### Crystals of space group P3m1: minimum optical phonon frequency, formation energy, maximum zone-centre phonon frequency without LO shift and volume per atom

The minimum optical phonon frequency, formation energy, maximum zone-centre phonon frequency without LO shift and volume per atom shown here were calculated for 10 crystals of space group P3m1 with UPET at the PET-OMAD-S+D3(BJ) level.

```
crystal	min. optical phonon at Γ (cm⁻¹)	formation energy (eV/atom)	max. phonon at Γ, no LO shift (cm⁻¹)	volume per atom (Å³)
AlGaPN	110.31	-0.5542	544	14.642
Sc2AlGaN4	101.64	-1.4175	748	12.241
GaInN2	99.94	-0.3035	658	13.180
Zn2IN	74.52	-0.0991	633	18.480
YAgSe2	70.33	-1.1581	221	24.309
AlGeP	65.21	-0.2908	445	20.687
Ga2InAs3	37.45	-0.1955	259	23.790
MgCdPI	31.32	-0.4656	399	28.784
Mg2ZnCdSe4	28.74	-0.8420	320	24.831
YGa5N6	-31.55	-0.7497	752	12.139
```

Zn2IN and Sc2AlGaN4 mark the two ends of the range in formation energy, with -0.0991 eV/atom and -1.4175 eV/atom. No consistent trend connects the volumes per atom to the formation energies in this set. Where the table shows a negative phonon frequency, the mode is imaginary and the structure is not stable in this form.